For 12 crystals of space group R3m that contain carbon, I give the density and lattice parameter a below. These are calculated values, obtained with LAK as implemented in VASP 6.6.1.

```
crystal     density (g/cm³)  a (Å)
VWCS                  9.038   3.26
TaNbSiC               8.993   3.21
ZrHf4PC4             10.617   3.37
SiSnC2                5.285   3.36
Si3Ge4Sn2C            4.589   3.99
VWCO                 10.350   3.13
Hf2Ti2WC5            10.271   3.17
Al4GeC2               3.393   3.22
Ti3C2                 4.470   3.11
SiPbC2                7.356   3.44
Ti6VC2N5              5.227   3.03
ZrTiCN                5.970   3.19
```

Of all entries, Si3Ge4Sn2C shows the largest lattice parameter a, 3.99 Å. At the other end is Ti6VC2N5, with 3.03 Å. The density does not follow the lattice parameter a in any clear way here.